**A comparison of formation energy and volume per atom among crystals that contain silicon**

For 9 crystals that contain silicon, the formation energy and volume per atom were calculated with r2SCAN using GPAW, and the results are collected in the following table.

```
crystal	formation energy (eV/atom)	volume per atom (Å³)
NaSr2SiI (P4mm)	-0.70	43.466
Pt4Si3Ge (P2_1)	-0.62	15.533
V10Si3Ge3 (P-62m)	-0.46	13.570
VRuSi (half-Heusler)	-0.31	15.420
MgSiAs2 (P3m1)	-0.24	24.062
W3Si4Ge2 (Fmm2)	-0.14	14.007
Si5C (P3m1)	0.27	16.830
HfSi2GeTe8 (P3m1)	0.30	65.911
SiSnPbC (P3m1)	0.55	21.547
```

Neither a rising nor a falling tendency of the volume per atom with the formation energy can be made out in these data. Of the crystals listed, SiSnPbC has the highest formation energy (0.55 eV/atom), while the lowest formation energy belongs to NaSr2SiI (-0.70 eV/atom).